### Comparison of mean nearest-neighbour distance and surface energy across films with (11-20) faces that contain carbon

For 15 films with (11-20) faces that contain carbon, the mean nearest-neighbour distance and surface energy were calculated with MACE-MPA-0 in MACE. The results follow.

\begin{tabular}{lrrrr}
\hline
crystal & crystal structure & film & mean nearest-neighbour distance (Å) & surface energy (J/m²) \\
\hline
WMo2C3(11-20) & P-6m2 & 5.8 Å & 2.10 & 3.39 \\
HfTiC2(11-20) & R-3m & 4.8 Å & 2.14 & 3.29 \\
Ta2C(11-20) & CdI2 type & 7.7 Å & 2.13 & 3.07 \\
ZrHfC2(11-20) & P-6m2 & 5.0 Å & 2.20 & 2.99 \\
ZrTaC2(11-20) & R-3m & 6.4 Å & 2.13 & 2.94 \\
TaNbC(11-20) & P3m1 & 7.8 Å & 2.13 & 2.93 \\
Zr3NbC2N2(11-20) & R-3m & 8.1 Å & 2.19 & 2.67 \\
ZrTaCN(11-20) & P3m1 & 9.4 Å & 2.17 & 2.53 \\
NbCrC2(11-20) & P-6m2 & 4.4 Å & 2.00 & 2.34 \\
TiMo3C2N2(11-20) & P-3m1 & 7.1 Å & 2.07 & 2.25 \\
Nb2WCN2(11-20) & P3m1 & 5.9 Å & 2.08 & 2.24 \\
SiC(11-20) & R-3m & 13.9 Å & 1.72 & 1.86 \\
HfNbCN(11-20) & P-6m2 & 5.6 Å & 2.11 & 1.68 \\
BaMgC2O6(11-20) & R-3m & 10.1 Å & 1.51 & 0.81 \\
K2PtC2(11-20) & P-3m1 & 5.1 Å & 2.04 & 0.22 \\
\hline
\end{tabular}

The surface energy and the mean nearest-neighbour distance broadly increase together across the table. WMo2C3(11-20) and Zr3NbC2N2(11-20) depart from this. WMo2C3(11-20) has the higher surface energy (3.39 J/m² against 2.67 J/m²), yet its mean nearest-neighbour distance is smaller (2.10 Å against 2.19 Å). Another case concerns NbCrC2(11-20) and HfNbCN(11-20). The surface energy is higher for NbCrC2(11-20) (2.34 J/m² versus 1.68 J/m²), and yet the mean nearest-neighbour distance of NbCrC2(11-20) (2.00 Å) is smaller than that of HfNbCN(11-20) (2.11 Å). No crystal in the table exceeds the surface energy of WMo2C3(11-20), which is 3.39 J/m². None falls below that of K2PtC2(11-20), which is 0.22 J/m².